**Results for crystals that contain thallium: calculated mean nearest-neighbour distance, bulk modulus, maximum zone-centre phonon frequency without LO shift and Young's modulus**

The 8 crystals that contain thallium considered here were each calculated with PET-OMat-S, using UPET, and their mean nearest-neighbour distance, bulk modulus, maximum zone-centre phonon frequency without LO shift and Young's modulus are collected in the table.

<table>
<tr><th>crystal</th><th>mean nearest-neighbour distance (Å)</th><th>bulk modulus (GPa)</th><th>max. phonon at Γ, no LO shift (cm⁻¹)</th><th>Young's modulus (GPa)</th></tr>
<tr><td>TlGeI3 (cubic perovskite)</td><td>3.207</td><td>21.4</td><td>59.4</td><td>26</td></tr>
<tr><td>TlGeI3 (P2_1/m)</td><td>2.977</td><td>8.4</td><td>138.4</td><td>7</td></tr>
<tr><td>AlTlSeS (P4/mmm)</td><td>2.799</td><td>49.8</td><td>190.6</td><td>42</td></tr>
<tr><td>GaTlSeS (P4/mmm)</td><td>2.790</td><td>50.7</td><td>179.6</td><td>36</td></tr>
<tr><td>InTlAsP (Pmm2)</td><td>2.637</td><td>46.1</td><td>273.9</td><td>61</td></tr>
<tr><td>ScTlAg2S4 (I-4)</td><td>2.508</td><td>50.9</td><td>321.9</td><td>27</td></tr>
<tr><td>Ga2TlP3 (I-4m2)</td><td>2.438</td><td>61.8</td><td>336.4</td><td>90</td></tr>
<tr><td>TlIr2Si2 (P-3m1)</td><td>2.422</td><td>121.5</td><td>386.7</td><td>43</td></tr>
</table>

With a maximum zone-centre phonon frequency without LO shift of 386.7 cm⁻¹, TlIr2Si2 stands at the top of the set. TlGeI3 (cubic perovskite) stands at the bottom, with 59.4 cm⁻¹. Crystals with a higher maximum zone-centre phonon frequency without LO shift tend to have a smaller mean nearest-neighbour distance, although the trend is not without exceptions. One departure from the trend concerns AlTlSeS and GaTlSeS. With 190.6 cm⁻¹ against 179.6 cm⁻¹, AlTlSeS has the higher maximum zone-centre phonon frequency without LO shift, but its mean nearest-neighbour distance (2.799 Å) is larger than that of GaTlSeS (2.790 Å).

Whether all of these crystals can actually be made is not shown by calculations of this kind, and some of them exist only on paper.